# Formation energy and volume per atom calculated for crystals of three elements

Listed here are 15 crystals of three elements together with their formation energy and volume per atom, which were obtained from r2SCAN calculations in GPAW. Mean atomic masses were obtained from the formulas and are not outputs of the calculations.

```
crystal	formation energy (eV/atom)	mean atomic mass (u)	volume per atom (Å³)
GePb6C5 (Pmm2)	1.22	114.66	20.4
InBN2 (P-6m2)	0.99	38.41	11.6
Ta6WGe7 (C2/m)	0.05	127.00	17.6
Si5Ge6Sn (Pm)	0.05	57.91	22.5
Al2SbAs (P-6m2)	-0.11	62.66	20.7
AlIrMo6 (P-4m2)	-0.16	99.36	15.3
Al5NiCu (Cm)	-0.22	36.74	14.3
In4Sb3P (Pmm2)	-0.26	106.94	32.4
Ta2Al3C4 (P6_3/mmc)	-0.39	54.54	11.2
SrGa2H2 (P-3m1)	-0.49	45.82	15.8
Nb4AlC3 (P6_3/mmc)	-0.71	54.33	12.9
HfPdSi (Pnma)	-0.98	104.33	16.1
AlCuO2 (P3m1)	-1.78	30.63	11.1
Ca4I5Br3 (Cm)	-2.15	86.21	38.8
NbAlO4 (Cmmm)	-3.03	30.65	10.3
```

In most cases, a higher mean atomic mass goes together with a larger volume per atom. Compared with Ca4I5Br3, Ta6WGe7 has a higher mean atomic mass (127.00 u vs. 86.21 u) and still a smaller volume per atom (17.6 Å³ vs. 38.8 Å³), contrary to the trend. A mean volume per atom of 13.7 Å³ is found for the 7 entries that contain aluminium, while the remaining entries give 21.9 Å³. With 38.8 Å³, Ca4I5Br3 shows the largest volume per atom in the table, while the smallest volume per atom, 10.3 Å³, belongs to NbAlO4.